## Computed lattice parameter c, density and mean nearest-neighbour distance across crystals with the rutile structure

This table gives the lattice parameter c, density and mean nearest-neighbour distance of 8 crystals with the rutile structure as calculated with SCAN+rVV10 in VASP.

| crystal | c (Å) | density (g/cm³) | mean nearest-neighbour distance (Å) |
|---|---|---|---|
| IrO2 | 3.1642 | 11.76 | 1.9538 |
| WO2 | 2.6659 | 10.90 | 1.9613 |
| PbO2 | 3.4141 | 9.45 | 2.1569 |
| RuO2 | 3.1131 | 7.13 | 1.9279 |
| TiO2 | 2.9565 | 4.27 | 1.9485 |
| Te2C | 5.9826 | 4.16 | 1.9072 |
| Se2C | 5.7801 | 3.13 | 1.6920 |
| CS2 | 5.7855 | 1.63 | 1.5434 |

The highest density in this set belongs to IrO2 (11.76 g/cm³) and the lowest to CS2 (1.63 g/cm³). As a rule, where the mean nearest-neighbour distance is larger, the density is higher too. The tendency does not hold for PbO2 compared with IrO2. With 2.1569 Å its mean nearest-neighbour distance is larger than the 1.9538 Å of IrO2, while its density of 9.45 g/cm³ is lower than 11.76 g/cm³. Splitting the table into the 5 crystals that contain oxygen and the rest gives mean density values of 8.70 g/cm³ and 2.97 g/cm³.